The table lists the band gap, density, effective electron mass and volume per atom of 7 crystals that contain oxygen. All values were calculated with PBEsol in ABINIT 10.8.3.

| crystal | structure | band gap (eV) | density (g/cm³) | electron mass (mₑ) | volume per atom (Å³) |
|---|---|---|---|---|---|
| Li2O | antifluorite | 4.854 | 2.053 | 0.5 | 8.055 |
| Mg2SiSnO6 | R3 | 3.501 | 4.834 | 0.4 | 10.010 |
| Mg2GeSnO6 | R3 | 2.552 | 5.371 | 0.3 | 10.387 |
| MgGa4CdO8 | F-43m | 2.349 | 5.885 | 0.2 | 10.956 |
| LiScO2 | P4_12_12 | 4.310 | 2.738 | 0.6 | 12.719 |
| Ba2NbBiO6 | I4/m | 2.221 | 7.187 | 0.6 | 15.538 |
| SiO2 | Ima2 | 5.731 | 1.830 | 0.6 | 18.170 |

Sort the crystals by density. Sorted by band gap, they stand in exactly the reverse order. There is no exception. Of all the crystals, SiO2 has the largest band gap. It is 5.731 eV. At the other end stands Ba2NbBiO6, with 2.221 eV. On average, the band gap is 2.801 eV for the crystals that contain magnesium, of which there are 3. It is 4.279 eV for the rest. Band gaps calculated with PBEsol are usually smaller than measured ones.